### Table of density and volume per atom for crystals that contain nitrogen

For 14 crystals that contain nitrogen, the table gives density and volume per atom as calculated with PBEsol in Quantum ESPRESSO. Unlike the other columns, the mean atomic mass comes from the formula alone.

| crystal | mean atomic mass (u) | density (g/cm³) | volume per atom (Å³) |
|---|---|---|---|
| In2SbN (R3m) | 91.4 | 6.5 | 23.386 |
| TiTaWN3 (P-62c) | 75.8 | 12.0 | 10.519 |
| ZrHf2TiWN5 (Imm2) | 75.0 | 11.6 | 10.752 |
| Zn2InN (R-3m) | 64.9 | 7.3 | 14.668 |
| Ga2AsN (R3m) | 57.1 | 5.7 | 16.694 |
| ZrNb2CN2 (P3m1) | 52.8 | 7.9 | 11.145 |
| AlGa2In3N6 (P3m1) | 49.6 | 6.2 | 13.197 |
| AlGa5As2N4 (P3m1) | 48.5 | 5.5 | 14.568 |
| Y6ScGaN8 (C2/m) | 47.5 | 5.9 | 13.338 |
| Y4AlN5 (I4/mmm) | 45.3 | 5.6 | 13.420 |
| NbV2CN2 (Amm2) | 39.1 | 6.6 | 9.773 |
| Sc5InN6 (C2/m) | 35.3 | 5.2 | 11.370 |
| TiVN2 (R-3m) | 31.7 | 5.9 | 8.849 |
| GaB4P2N3 (R3m) | 21.7 | 3.9 | 9.297 |

A higher density tends to go with a higher mean atomic mass. NbV2CN2 and Ga2AsN run against this: NbV2CN2 has the higher density (6.6 g/cm³ against 5.7 g/cm³), yet its mean atomic mass is lower (39.1 u against 57.1 u).

The lower density of Ga2AsN compared with NbV2CN2 comes from its volume per atom, 16.694 Å³ against 9.773 Å³. This more than offsets its heavier atoms. The density ranges from 3.9 g/cm³ for GaB4P2N3 to 12.0 g/cm³ for TiTaWN3.